This table holds calculated values, not measured ones: the Poisson's ratio, maximum zone-centre phonon frequency without LO shift, transverse speed of sound and longitudinal speed of sound of 8 crystals of space group Cmmm, obtained with MACE-MPA-0 in MACE.

```
crystal     Poisson's ratio  max. phonon at Γ, no LO shift (cm⁻¹)  transverse speed of sound (km/s)  longitudinal speed of sound (km/s)
CeNi4Sn              0.3210                                296.79                             2.429                               4.731
NbMnO4               0.3155                                720.51                             3.664                               7.057
Fe5Ni                0.3069                                250.47                             3.179                               6.022
Fe4Co3Ni             0.3053                                259.40                             3.279                               6.194
Si2GeSnO8            0.2447                                870.11                             5.113                               8.794
Ba3HfSn2O9           0.2428                                690.20                             3.440                               5.902
ZnFe2B2              0.2249                                871.51                             4.115                               6.906
Mn7Co                0.1662                                216.66                             3.031                               4.790
```

A higher maximum zone-centre phonon frequency without LO shift usually goes with a higher transverse speed of sound here. Compare CeNi4Sn with Fe5Ni. Although CeNi4Sn has the higher maximum zone-centre phonon frequency without LO shift, 296.79 cm⁻¹ against 250.47 cm⁻¹, its transverse speed of sound of 2.429 km/s is lower than that of Fe5Ni, 3.179 km/s. The 3 crystals that contain nickel have a mean maximum zone-centre phonon frequency without LO shift of 268.89 cm⁻¹, the others one of 673.80 cm⁻¹.